Calculated gap between filled and empty levels and maximum shift of a host atom of point defects in crystals that contain selenium

Below, 17 point defects in crystals that contain selenium are compared by their gap between filled and empty levels and maximum shift of a host atom. Every entry is a calculated result, obtained with PBE+D3(BJ) in the unnamed plane-wave code.

| crystal | crystal structure | defect | gap between filled and empty levels (eV) | max. shift of a host atom (Å) |
|---|---|---|---|---|
| Al6Se5S | Cm | Se interstitial, cell of 37 atoms | 1.28 | 3.0 |
| Bi4Te3Se3 | Pm | Bi vacancy (site 6 of 8), cell of 39 atoms | 0.00 | 1.8 |
| HfSeS | P3m1 | Se interstitial, +1.5% biaxial strain in the (0001) plane, cell of 28 atoms | 0.81 | 1.2 |
| Se | P3_121 | C interstitial, cell of 28 atoms | 0.17 | 1.1 |
| GaSe | R3m | Se interstitial, +2% biaxial strain in the (0001) plane, cell of 65 atoms | 0.25 | 1.1 |
| WMoSe3S | Cm | Mo interstitial, cell of 25 atoms | 0.00 | 1.0 |
| Sn2SeS3 | Cm | S vacancy (site 2 of 3), +0.75% biaxial strain in the (100) plane, cell of 35 atoms | 0.08 | 0.6 |
| Ga2TeSe | P-6m2 | Se vacancy, cell of 31 atoms | 0.00 | 0.5 |
| In4TeSeS2 | P3m1 | Se vacancy, cell of 31 atoms | 0.10 | 0.3 |
| WMoSe2S2 | P3m1 | Mo vacancy (next to 6 Se), cell of 35 atoms | 0.00 | 0.1 |
| W4Se5S3 | Cm | S vacancy (site 1 of 3), cell of 23 atoms | 0.60 | 0.1 |
| BiSb5Te6Se3 | Cm | Cu interstitial, cell of 46 atoms | 0.00 | 0.1 |
| In4TeSe2S | P3m1 | Se-on-Te antisite (site 2 of 2), cell of 48 atoms | 0.18 | 0.1 |
| BiSb3Te5Se | R3m | Se-on-Te antisite (site 4 of 5), cell of 30 atoms | 0.15 | 0.1 |
| Sb2SeSI2 | P2_1/m | Se-on-S antisite, cell of 24 atoms | 1.34 | 0.1 |
| Al4Se3S | P3m1 | Se-on-S antisite, cell of 32 atoms | 1.10 | 0.0 |
| Mo2Se3S | P3m1 | S vacancy, cell of 23 atoms | 0.09 | 0.0 |

Knowing the gap between filled and empty levels of a crystal in this table says little about its maximum shift of a host atom. A mean gap between filled and empty levels of 0.07 eV is found for the 6 crystals that contain tellurium. The rest of the table gives a mean of 0.52 eV.